**Values of density, estimated Vickers hardness and elastic constant C12 for a set of elemental crystals**

We look at 8 elemental crystals in this table. The columns hold the density, estimated Vickers hardness and elastic constant C12. Every value was calculated with the unnamed plane-wave code using r2SCAN.

<table>
<tr><th>crystal</th><th>structure</th><th>density (g/cm³)</th><th>estimated Vickers hardness (GPa)</th><th>C12 (GPa)</th></tr>
<tr><td>C</td><td>I4/mmm</td><td>3.3</td><td>66.91</td><td>177.2</td></tr>
<tr><td>C</td><td>diamond</td><td>3.5</td><td>82.83</td><td>120.3</td></tr>
<tr><td>C</td><td>P6_3/mmc</td><td>3.5</td><td>83.92</td><td>93.9</td></tr>
<tr><td>Si</td><td>R-3</td><td>2.6</td><td>10.70</td><td>38.9</td></tr>
<tr><td>Ge</td><td>P6_3/mmc</td><td>5.3</td><td>8.31</td><td>37.5</td></tr>
<tr><td>Sn</td><td>diamond</td><td>5.6</td><td>3.78</td><td>31.2</td></tr>
<tr><td>Sn</td><td>P6_3/mmc</td><td>5.6</td><td>3.83</td><td>28.2</td></tr>
<tr><td>Sn</td><td>R-3</td><td>6.3</td><td>3.75</td><td>26.3</td></tr>
</table>

- In this set, C (I4/mmm) has the highest elastic constant C12: 177.2 GPa. Sn (R-3) lies at the other end, with 26.3 GPa.
- There is a trend here. As the elastic constant C12 goes up, the estimated Vickers hardness tends to go up too. Expect some exceptions.
- Here is a case that breaks the rule. C (I4/mmm) has an elastic constant C12 of 177.2 GPa, C (P6_3/mmc) one of 93.9 GPa. So the elastic constant C12 is higher for C (I4/mmm). Its estimated Vickers hardness is 66.91 GPa, though, and that is lower than 83.92 GPa for C (P6_3/mmc).
- The mean elastic constant C12 is 130.5 GPa for the 3 crystals that contain carbon. It is 32.4 GPa for the others in the table.